## Calculated elastic constant C13, longitudinal speed of sound, Debye temperature and minimum optical phonon frequency for crystals of space group P4mm

The numbers below are calculated, not measured: elastic constant C13, longitudinal speed of sound, Debye temperature and minimum optical phonon frequency for 15 crystals of space group P4mm, obtained with PET-OMat-S in UPET.

| crystal | C13 (GPa) | longitudinal speed of sound (km/s) | elastic Debye temperature (K) | min. optical phonon at Γ (cm⁻¹) |
|---|---|---|---|---|
| V2CrWN2 | 195.02 | 6.9 | 556.64 | 133 |
| CuPtIrRu | 169.63 | 4.9 | 368.37 | 92 |
| NbW2Mo | 164.98 | 5.3 | 353.22 | 127 |
| CoNi4Pd2Pt | 154.55 | 5.0 | 370.54 | 105 |
| Al3CoNiIr | 144.35 | 6.0 | 469.66 | 114 |
| MnNi4Pd2Pt | 133.07 | 4.9 | 365.49 | 102 |
| TiAlIrRu | 132.13 | 5.8 | 435.03 | 138 |
| CdCoIrSi | 107.62 | 4.8 | 346.77 | 84 |
| Ti2Ta2Al5Ni | 107.38 | 5.7 | 425.95 | 55 |
| Ti2CuAg | 98.97 | 5.1 | 351.70 | 143 |
| MgFeCuMo | 96.54 | 5.2 | 369.81 | 122 |
| MnFe2Ni5Pd4 | 94.36 | 4.9 | 407.32 | 89 |
| BaHfAl4Au4 | 71.40 | 3.3 | 179.82 | 32 |
| Mg2Fe3Co3C2 | 66.28 | 6.7 | 578.89 | 122 |
| SrHfSb2Te2 | 21.75 | 3.2 | 188.64 | 45 |

The minimum optical phonon frequency ranges from 32 cm⁻¹ for BaHfAl4Au4 up to 143 cm⁻¹ for Ti2CuAg. On the whole, longitudinal speed of sound and minimum optical phonon frequency rise together here. Where the longitudinal speed of sound is higher, the minimum optical phonon frequency is usually higher as well. Al3CoNiIr and Ti2CuAg go against the trend. The longitudinal speed of sound is higher for Al3CoNiIr (6.0 km/s versus 5.1 km/s), but the minimum optical phonon frequency of Al3CoNiIr (114 cm⁻¹) is lower than that of Ti2CuAg (143 cm⁻¹). The longitudinal speed of sound hardly separates TiAlIrRu (5.8 km/s) from Ti2Ta2Al5Ni (5.7 km/s), but the minimum optical phonon frequency does: 138 cm⁻¹ for the first and 55 cm⁻¹ for the second.